Calculated distance to the site's neighbours and change in volume per atom of point defects in crystals that contain indium

This table brings together the distance to the site's neighbours and change in volume per atom of 11 point defects in crystals that contain indium. The numbers come from calculations with MACE-MPA-0 in MACE 0.3.16.

| crystal | crystal structure | defect | mean distance to neighbours (Å) | change in volume (%) |
|---|---|---|---|---|
| InCdSbTe | R3m | As-doped, cell of 28 atoms | 2.695 | -1.429 |
| InGaZnO4 | R3m | Mn-doped, cell of 49 atoms | 2.118 | -1.004 |
| In2CdO4 | spinel | 6.25% Mg | 2.160 | -0.769 |
| InAs | zinc blende | 12.5% Mg | 2.629 | -0.650 |
| Sc6InN7 | C2/m | O-doped, cell of 28 atoms | 2.324 | -0.299 |
| Zr6In2Co | P-62m | 16.7% Mg | 3.119 | -0.144 |
| InAlSb2 | R3m | 25% Si | 2.680 | -0.099 |
| ScInCu2O4 | P-3m1 | 12.5% Mg | 1.886 | 0.121 |
| Sc3InN4 | Pm-3m | 6.25% C | 2.300 | 0.667 |
| Ga5InAs6 | Pm | 8.33% Sn | 2.663 | 1.980 |
| In2AsP | P-4m2 | 25% Pb | 2.784 | 4.844 |

Among these crystals, In2AsP with 25% Pb has the largest change in volume per atom, at 4.844 %, while As-doped InCdSbTe has the smallest change in volume per atom, at -1.429 %. Sorting by distance to the site's neighbours leaves the change in volume per atom without a clear pattern. Splitting the table helps here: crystals that contain arsenic (3 of them) average 2.058 % in change in volume per atom, the remaining ones -0.369 %.